# Crystals that contain scandium, band gap, density of states near the Fermi level and density

The table lists band gap, density of states near the Fermi level and density for 12 crystals that contain scandium, calculated with PBEsol in VASP 6.6.1.

| crystal | band gap (eV) | DOS within 0.2 eV of the Fermi level (states/eV per atom) | density (g/cm³) |
|---|---|---|---|
| ScTaSnAs (Pmmn) | 0.000 | 0.59 | 8.53 |
| YSc2 (R-3m) | 0.000 | 1.64 | 3.84 |
| Li6ScPb (R-3m) | 0.000 | 0.77 | 3.18 |
| ScZn5 (P6/mmm) | 0.000 | 0.37 | 6.67 |
| ScAlP2 (P4/mmm) | 0.000 | 0.18 | 3.21 |
| ScNbSn4 (I422) | 0.000 | 0.74 | 7.40 |
| CuScO2 (P4/mmm) | 0.000 | 0.28 | 5.68 |
| LiSc4Pb (P-6m2) | 0.000 | 1.55 | 4.84 |
| ScZrC2 (R-3m) | 0.000 | 0.47 | 5.27 |
| Cs2ScTlCl6 (P4/mmm) | 0.000 | 0.16 | 3.73 |
| Sc3CoC4 (Immm) | 0.000 | 0.38 | 4.64 |
| Sc2V2CuPt (P4/mmm) | 0.000 | 0.94 | 7.81 |

The data show no clear dependence of density of states near the Fermi level on density. Of the crystals listed, ScTaSnAs has the highest density and Li6ScPb the lowest.